### Maximum shift of a host atom, defect formation energy and outward shift of the neighbours in a set of point defects in crystals that contain iridium

Listed here are 11 point defects in crystals that contain iridium together with their maximum shift of a host atom, defect formation energy and outward shift of the neighbours. The values come from PBEsol calculations run in GPAW 26.7.0.

\begin{tabular}{lrrrrr}
\hline
crystal & crystal structure & defect & max. shift of a host atom (Å) & defect formation energy (eV) & mean outward shift of neighbours (Å) \\
\hline
Al3Cu3Ir2 & P3m1 & Ir vacancy (next to 6 Al and 5 Cu), cell of 31 atoms & 0.3 & 1.7 & 0.03 \\
LiGa2Ir & I4/mmm & Ir vacancy, +1.5\% biaxial strain in the (001) plane, cell of 31 atoms & 0.0 & 2.0 & 0.02 \\
BaIr2B2 & I4/mmm & B vacancy, cell of 24 atoms & 0.1 & 2.1 & 0.02 \\
Nb3Ir & Pm-3n & Ir vacancy, cell of 31 atoms & 0.0 & 5.3 & 0.01 \\
AlIr3 & Cu3Au type & Al-on-Ir antisite, cell of 32 atoms & 0.1 & 0.3 & 0.01 \\
Cu7Ir & P4/mmm & Cu vacancy (site 3 of 4), cell of 31 atoms & 0.0 & 1.6 & -0.03 \\
CuIr & P4/mmm & Ir vacancy, cell of 31 atoms & 0.1 & 1.2 & -0.03 \\
Al4CoIr & P4/mmm & Al vacancy, cell of 23 atoms & 0.2 & 2.0 & -0.06 \\
CaIr2 & cubic Laves & Ir-on-Ca antisite, cell of 24 atoms & 0.2 & 4.2 & -0.09 \\
AlIr & CsCl type & Ir vacancy, cell of 31 atoms & 0.1 & -0.6 & -0.12 \\
Li2InIr & F-43m & In vacancy, cell of 31 atoms & 0.8 & 2.8 & -0.35 \\
\hline
\end{tabular}

The defect formation energy is highest for the Ir vacancy in Nb3Ir and lowest for the Ir vacancy in AlIr, with values of 5.3 eV and -0.6 eV. Knowing the defect formation energy of a crystal here says little about its maximum shift of a host atom. The mean defect formation energy is 0.8 eV among the 4 crystals that contain aluminium and 2.7 eV among those that do not. The defects here carry no charge, and the energies assume exchange of atoms with the pure elements.